The table below lists the formation energy, minimum optical phonon frequency and Young's modulus of 10 crystals that contain indium. All values were calculated with PBEsol in the unnamed plane-wave code.

```
crystal               formation energy (eV/atom)  min. optical phonon at Γ (cm⁻¹)  Young's modulus (GPa)
Y3Sc4InN8 (Pmmm)                          -1.621                              -93                    315
Sc4InN5 (Immm)                            -1.593                              118                    347
YSc3InN5 (R3m)                            -1.532                               90                    315
Sc3InN4 (Pmmm)                            -1.472                              126                    336
ScAl2InN4 (I-4)                           -1.113                              185                    186
Y3ScGa4In4N12 (P3m1)                      -0.555                               85                    173
InCuSe2 (P-4m2)                           -0.403                               50                     60
LiLaIn6 (P4/mmm)                          -0.323                               54                     59
AlGa4InAs6 (Cm)                           -0.307                               54                     98
In4PN3 (P-43m)                             0.081                               93                    111
```

- The Young's modulus and the formation energy tend to run in opposite directions here. Where the Young's modulus is higher, the formation energy is mostly lower.
- One exception is In4PN3. Its Young's modulus is higher than that of InCuSe2 (111 GPa against 60 GPa), yet its formation energy is higher (0.081 eV/atom against -0.403 eV/atom).
- Of the crystals listed, In4PN3 has the highest formation energy, at 0.081 eV/atom, and Y3Sc4InN8 has the lowest formation energy, at -1.621 eV/atom.
- Averaged over the 6 crystals that contain scandium, the formation energy is -1.314 eV/atom, compared with -0.238 eV/atom for the rest.

When checking the phonon frequencies below, look first for negative entries. Each of them marks an imaginary frequency, which means the structure is not stable in the form listed.